Magnesium vacancies: outward shift of the neighbours, defect formation energy and maximum shift of a host atom

For 12 magnesium vacancies, the following table gives the outward shift of the neighbours, defect formation energy and maximum shift of a host atom as calculated with r2SCAN in VASP 6.6.1.

```json
[
  {"crystal": "LuMg", "crystal structure": "CsCl type", "defect": "Mg vacancy, cell of 31 atoms", "mean outward shift of neighbours (Å)": -0.06, "defect formation energy (eV)": 1.73, "max. shift of a host atom (Å)": 0.07},
  {"crystal": "Mg5ZnO6", "crystal structure": "Cmmm", "defect": "Mg vacancy (site 2 of 3), cell of 23 atoms", "mean outward shift of neighbours (Å)": 0.10, "defect formation energy (eV)": 8.77, "max. shift of a host atom (Å)": 0.13},
  {"crystal": "MgCdTe2", "crystal structure": "P3m1", "defect": "Mg vacancy, cell of 35 atoms", "mean outward shift of neighbours (Å)": -0.13, "defect formation energy (eV)": 4.23, "max. shift of a host atom (Å)": 0.26},
  {"crystal": "MgCuSi", "crystal structure": "P-62m", "defect": "Mg vacancy, cell of 26 atoms", "mean outward shift of neighbours (Å)": -0.05, "defect formation energy (eV)": 1.53, "max. shift of a host atom (Å)": 0.29},
  {"crystal": "BaMg2", "crystal structure": "P6_3/mmc", "defect": "Mg vacancy (6-fold site), cell of 35 atoms", "mean outward shift of neighbours (Å)": 0.05, "defect formation energy (eV)": 0.91, "max. shift of a host atom (Å)": 0.06},
  {"crystal": "MgS", "crystal structure": "rock salt", "defect": "Mg vacancy, cell of 53 atoms", "mean outward shift of neighbours (Å)": 0.07, "defect formation energy (eV)": 5.99, "max. shift of a host atom (Å)": 0.07},
  {"crystal": "Mg5Te3Se2", "crystal structure": "C2/m", "defect": "Mg vacancy (site 3 of 3), cell of 39 atoms", "mean outward shift of neighbours (Å)": 0.07, "defect formation energy (eV)": 3.55, "max. shift of a host atom (Å)": 0.12},
  {"crystal": "Mg5Au", "crystal structure": "R32", "defect": "Mg vacancy (next to 2 Au and 10 Mg), cell of 23 atoms", "mean outward shift of neighbours (Å)": -0.05, "defect formation energy (eV)": 0.80, "max. shift of a host atom (Å)": 0.24},
  {"crystal": "Mg2Ga3Ru", "crystal structure": "R-3m", "defect": "Mg vacancy, cell of 23 atoms", "mean outward shift of neighbours (Å)": -0.02, "defect formation energy (eV)": 1.31, "max. shift of a host atom (Å)": 0.12},
  {"crystal": "Mg3Zn2CdO6", "crystal structure": "P3m1", "defect": "Mg vacancy (site 2 of 3), cell of 35 atoms", "mean outward shift of neighbours (Å)": 0.26, "defect formation energy (eV)": 9.26, "max. shift of a host atom (Å)": 0.36},
  {"crystal": "MgRuN2", "crystal structure": "R3m", "defect": "Mg vacancy, cell of 27 atoms", "mean outward shift of neighbours (Å)": 0.03, "defect formation energy (eV)": 3.46, "max. shift of a host atom (Å)": 0.30},
  {"crystal": "MgSe2O5", "crystal structure": "Pbcn", "defect": "Mg vacancy, cell of 31 atoms", "mean outward shift of neighbours (Å)": 0.16, "defect formation energy (eV)": 8.75, "max. shift of a host atom (Å)": 1.15}
]
```

- Where the defect formation energy is higher, the outward shift of the neighbours is mostly larger too.
- The tendency does not hold for the Mg vacancy in MgCdTe2 and the Mg vacancy in BaMg2. With 4.23 eV against 0.91 eV, the Mg vacancy in MgCdTe2 has the higher defect formation energy, yet its outward shift of the neighbours is smaller: -0.13 Å against 0.05 Å.
- Averaged over the 3 crystals that contain oxygen, the defect formation energy is 8.93 eV, compared with 2.61 eV for the rest.
- The Mg vacancy in Mg3Zn2CdO6 has the highest defect formation energy in the table, 9.26 eV, and the Mg vacancy in Mg5Au has the lowest, 0.80 eV.

The energies given are for neutral defects whose atoms are exchanged with the pure elements.